Results for films that contain arsenic: mean nearest-neighbour distance, work function and density of states near the Fermi level

Listed below are 13 films that contain arsenic together with their mean nearest-neighbour distance, work function and density of states near the Fermi level. Each value is the result of a PBE calculation performed in Quantum ESPRESSO 7.5.

```
crystal         crystal structure                     film  mean nearest-neighbour distance (Å)  work function (eV)  DOS within 0.2 eV of the Fermi level (states/eV per atom)
BaCuRuAs2(100)              I-4m2                    8.3 Å                                2.573                 3.5                                                       0.61
NbMnAs2(10-10)                  –   9 Å, As at the surface                                2.510                 4.7                                                       0.73
CoAs(001)                    Pnma                    8.8 Å                                2.324                 4.9                                                       0.51
LiFeAs(100)                P4/nmm                    3.8 Å                                2.430                 4.2                                                       0.60
RbRuMoAs2(100)              I-4m2                    5.8 Å                                2.709                 3.6                                                       1.10
Cu4SbAs(001)                    –  12 Å, As at the surface                                2.564                 4.5                                                       0.45
BaNiCuAs2(100)              I-4m2                    6.3 Å                                2.546                 3.6                                                       0.84
BaYAs(100)                 I4/mmm                    6.7 Å                                3.149                 2.1                                                       1.12
Mo5AsP4(10-10)                  –  14 Å, As at the surface                                2.420                 4.6                                                       0.52
Ga3AsN2(100)                I-4m2                    3.5 Å                                1.964                 3.9                                                       0.11
LaPd2As2(100)              I4/mmm                    8.7 Å                                2.640                 3.9                                                       0.54
MnCoAs2(100)               Pmn2_1                    5.2 Å                                2.342                 4.5                                                       0.67
B4AsPN2(11-20)                R3m                    4.5 Å                                1.624                 5.3                                                       0.15
```

Of the crystals in the table, B4AsPN2(11-20) has the largest work function at 5.3 eV, and BaYAs(100) the smallest at 2.1 eV. Crystals with a larger mean nearest-neighbour distance tend to have a smaller work function, although the relation is not strict. The tendency does not hold for NbMnAs2(10-10) and Ga3AsN2(100): with 2.510 Å the mean nearest-neighbour distance of NbMnAs2(10-10) is larger than the 1.964 Å of Ga3AsN2(100), while the work function of NbMnAs2(10-10), 4.7 eV, is larger than that of Ga3AsN2(100), 3.9 eV. Among the crystals in the table, 3 contain barium. Their mean work function is 3.1 eV, while that of the rest is 4.4 eV.